# Survey of Poisson's ratio, density and longitudinal speed of sound across crystals of space group Immm

This table gives the Poisson's ratio, density and longitudinal speed of sound of 18 crystals of space group Immm. The values are results of calculations with PET-OMAD-S in UPET 0.3.1.

```
crystal    Poisson's ratio  density (g/cm³)  longitudinal speed of sound (km/s)
Ti3C2N              0.2291            5.200                               9.681
Ti4NbN5             0.2679            6.170                               8.768
YSc2N3              0.1999            5.004                               8.666
NbAl2C3             0.2751            4.993                               8.648
NbMoB4              0.2321            7.257                               8.387
WMo3Si8             0.1882            7.247                               7.616
TiTa2C3             0.2532           11.635                               6.560
ScHf2N3             0.2097           10.919                               6.492
ZrTa2C3             0.2642           11.845                               6.388
Zr2Hf3N5            0.2589           11.348                               6.333
ScAl6Cu6            0.2572            5.470                               6.024
HfTa2C3             0.2592           14.118                               5.943
HfTa6C7             0.2726           14.416                               5.935
Ta3NbSiC3           0.2881           11.728                               5.889
LaY2Se3             0.3504            6.284                               4.142
Ba3Se2S             0.2701            4.877                               3.741
Pb5SeS4             0.2988            7.859                               3.289
Rb6Te2Se            0.2915            3.318                               2.583
```

Among these crystals, the Poisson's ratio of LaY2Se3 is highest, namely 0.3504. That of WMo3Si8 is lowest, namely 0.1882. Crystals with a higher longitudinal speed of sound tend to have a lower Poisson's ratio. The rule is not strict. NbAl2C3 is an exception. Its longitudinal speed of sound is higher than that of ScAl6Cu6 (8.648 km/s against 6.024 km/s). Yet its Poisson's ratio, 0.2751, is higher than that of ScAl6Cu6, 0.2572. In the series TiTa2C3 0.2532, ZrTa2C3 0.2642, HfTa2C3 0.2592, one element is replaced by the next one down its group. The Poisson's ratio neither rises nor falls all the way.